The following table covers 8 crystals that contain vanadium and gives their Young's modulus, longitudinal speed of sound and Debye temperature as calculated with PET-OMAD-S+D3(BJ) in UPET.

| crystal | structure | Young's modulus (GPa) | longitudinal speed of sound (km/s) | elastic Debye temperature (K) |
|---|---|---|---|---|
| Na4SrCaV8O24 | P422 | 68.77 | 5.11 | 402.42 |
| Li2VBiO6 | R3 | 112.89 | 4.89 | 417.51 |
| Na4VInO6 | Cm | 55.36 | 4.77 | 340.39 |
| NaVSeS | P-6m2 | 129.53 | 5.65 | 435.31 |
| Na3LiVInO6 | P1 | 35.33 | 4.34 | 273.19 |
| NaLi3VInO6 | P1 | 68.99 | 5.19 | 395.39 |
| Na2Li2VInO6 | Cm | 34.65 | 4.30 | 277.23 |
| LuScV2O8 | I-4m2 | 146.58 | 6.63 | 473.69 |

LuScV2O8 tops the table in longitudinal speed of sound with 6.63 km/s. Na2Li2VInO6 sits at the bottom with 4.30 km/s. In general, where the Young's modulus is higher, the longitudinal speed of sound is higher too. The trend fails for Li2VBiO6 against Na4SrCaV8O24: Li2VBiO6 leads in Young's modulus (112.89 GPa against 68.77 GPa), but its longitudinal speed of sound is lower (4.89 km/s against 5.11 km/s).